Calculated minimum direct gaps of crystals of space group P4/mmm

This table holds calculated minimum direct gaps for 21 crystals of space group P4/mmm. The calculations used HSE06@PBE as implemented in GPAW. Geometries come from an earlier relaxation with PBE. The mean atomic mass is not a calculated result. It follows from the formula.

```
crystal     mean atomic mass (u)  minimum direct gap (eV)
LiMg6GaO8                   21.9                    4.562
Li6IClO2                    23.6                    5.858
Li2BrCl                     32.3                    6.665
Na2TaNbO6                   41.6                    3.836
K2TaSbO6                    47.7                    2.608
LaAl2BiO6                   49.8                    4.622
Rb2TaNbO6                   54.1                    3.661
ZrHfO4                      55.6                    5.220
LaGa2BiO6                   58.3                    4.184
Sr3Hf2SnO9                  58.8                    4.710
TaClO2                      62.1                    3.909
Cs3Na2Cl5                   62.2                    5.652
RbYHf2O6                    62.7                    5.174
TaInSn2O6                   62.9                    2.810
Ba2Sn3PbO9                  65.5                    2.872
TaBrO2                      73.2                    3.517
TaInPb2O6                   80.6                    3.639
Ba3ZnP2S                    81.6                    1.513
Cs2SnPbBr6                 107.1                    1.673
Tl2BrCl                    131.0                    2.698
Tl2SnPbI6                  149.6                    1.245
```

A larger minimum direct gap mostly goes with a lower mean atomic mass in this table. Cs3Na2Cl5 runs against this: its minimum direct gap is larger than that of Na2TaNbO6 (5.652 eV against 3.836 eV), yet its mean atomic mass is higher (62.2 u against 41.6 u). Of the listed crystals, 3 contain lithium. Their mean minimum direct gap is 5.695 eV, against 3.530 eV for the remainder. Of all entries, Li2BrCl shows the largest minimum direct gap (6.665 eV) and Tl2SnPbI6 the smallest minimum direct gap (1.245 eV).